## Ionisation energy, band gap and mean nearest-neighbour distance of films with (100) faces

Below, 8 films with (100) faces are listed together with their ionisation energy, band gap and mean nearest-neighbour distance. All values were computed in SIESTA with LDA.

```
crystal               crystal structure                     film  ionisation energy (eV)  band gap (eV)  mean nearest-neighbour distance (Å)
TiO2(100)                        rutile                    6.9 Å                    7.97          2.151                                 1.86
Al2Ga2In2Sb3As3(100)                  –   8 Å, Sb at the surface                    4.46          0.424                                 2.51
Y3P3Se2O10(100)                       –  10 Å, Se at the surface                    4.59          1.726                                 1.74
Al2Ga2In2As3P3(100)                   –    8 Å, P at the surface                    5.26          1.073                                 2.41
ZnO(100)                       P4_2/mnm                    8.3 Å                    5.89          1.442                                 1.87
SnO2(100)                        rutile                   11.9 Å                    8.16          1.239                                 2.05
ZnSiO3(100)                        C2/m                    5.9 Å                    7.39          2.999                                 1.79
HfO2(100)                      P4_2/nmc                    5.3 Å                    4.74          2.578                                 2.07
```

ZnSiO3(100) and Al2Ga2In2Sb3As3(100) mark the two ends of the band gap range, at 2.999 eV and 0.424 eV respectively. A larger band gap is, for most entries, accompanied by a smaller mean nearest-neighbour distance. HfO2(100) and Y3P3Se2O10(100) run counter to this tendency. With 2.578 eV, HfO2(100) has a larger band gap than Y3P3Se2O10(100) with 1.726 eV, but a larger mean nearest-neighbour distance: 2.07 Å compared with 1.74 Å.